This log entry collects the maximum gap near the Fermi level and substitution energy of 11 point defects in crystals that contain oxygen, calculated at the LDA level in SIESTA.

| crystal | crystal structure | defect | max. gap near the Fermi level (eV) | substitution energy (eV) |
|---|---|---|---|---|
| CaMg3O8 | R-3 | Na-doped, cell of 48 atoms | 3.30 | 3.68 |
| Na3ClO | Pm-3m | Br-doped, cell of 40 atoms | 2.22 | 0.19 |
| ZrTiPb2S2O4 | I4mm | Br-doped, cell of 30 atoms | 1.31 | 0.75 |
| TiSnO4 | Cmmm | Zr-doped, cell of 24 atoms | 1.69 | -0.91 |
| SiGeSn2O8 | C2/m | Sb-doped, cell of 36 atoms | 1.02 | 2.14 |
| SiGeO4 | Cmmm | B-doped, cell of 24 atoms | 3.37 | 1.08 |
| Ba2AlSbO6 | Fm-3m | Cd-doped, cell of 40 atoms | 1.34 | 7.04 |
| SrO | rock salt | Cl-doped, cell of 32 atoms | 2.90 | 3.47 |
| HfSnO4 | Pmn2_1 | Pb-doped, cell of 24 atoms | 1.43 | 2.72 |
| Na2SiO3 | Cmc2_1 | P-doped, cell of 36 atoms | 2.30 | 7.87 |
| Bi2BrClO2 | P4mm | Cd-doped, cell of 24 atoms | 2.37 | 2.14 |

No clear relation between maximum gap near the Fermi level and substitution energy shows up in this table. Range of substitution energy: from -0.91 eV for Zr-doped TiSnO4 up to 7.87 eV for P-doped Na2SiO3.